## Results for crystals of three elements: density of states near the Fermi level, formation energy and volume per atom

For 12 crystals of three elements, density of states near the Fermi level, formation energy and volume per atom were calculated with HSE06 in the unnamed plane-wave code. The table sums up what came out. Keep in mind that the mean atomic mass is taken from the formula rather than calculated.

| crystal | DOS within 0.2 eV of the Fermi level (states/eV per atom) | formation energy (eV/atom) | mean atomic mass (u) | volume per atom (Å³) |
|---|---|---|---|---|
| SrVO3 (cubic perovskite) | 0.243 | -2.78 | 37.31 | 11.0 |
| Hf3TiN4 (P4/mmm) | 0.319 | -1.75 | 79.92 | 11.1 |
| Zr4CN3 (I4/mmm) | 0.232 | -1.69 | 52.37 | 12.1 |
| Zr4C3O (R-3m) | 0.274 | -1.47 | 52.12 | 12.7 |
| Ti3MoN4 (P-6m2) | 0.364 | -1.31 | 36.95 | 9.6 |
| Ti3WC4 (I4/mmm) | 0.219 | -0.83 | 46.94 | 9.9 |
| MgGa3Pt (I4mm) | 0.254 | -0.48 | 85.71 | 17.9 |
| GaNi5P (P4/mmm) | 0.102 | -0.48 | 56.31 | 11.2 |
| SrZnSi (P6_3/mmc) | 0.126 | -0.45 | 60.36 | 24.1 |
| SrNiGe3 (I4mm) | 0.267 | -0.45 | 72.84 | 18.9 |
| HfMo2N (Cmmm) | 0.533 | -0.42 | 96.10 | 14.4 |
| CoAuSn (I4/mmm) | 0.377 | 0.30 | 124.87 | 17.0 |

The volume per atom is largest for SrZnSi, at 24.1 Å³, and smallest for Ti3MoN4, at 9.6 Å³. In most cases a higher mean atomic mass goes along with a larger volume per atom. Compare HfMo2N with SrZnSi: HfMo2N has the higher mean atomic mass, 96.10 u against 60.36 u, and still its volume per atom is smaller, 14.4 Å³ against 24.1 Å³. A further case is Hf3TiN4. With 79.92 u, it has the higher mean atomic mass compared with 52.12 u for Zr4C3O, yet its volume per atom of 11.1 Å³ is smaller than the 12.7 Å³ found for Zr4C3O.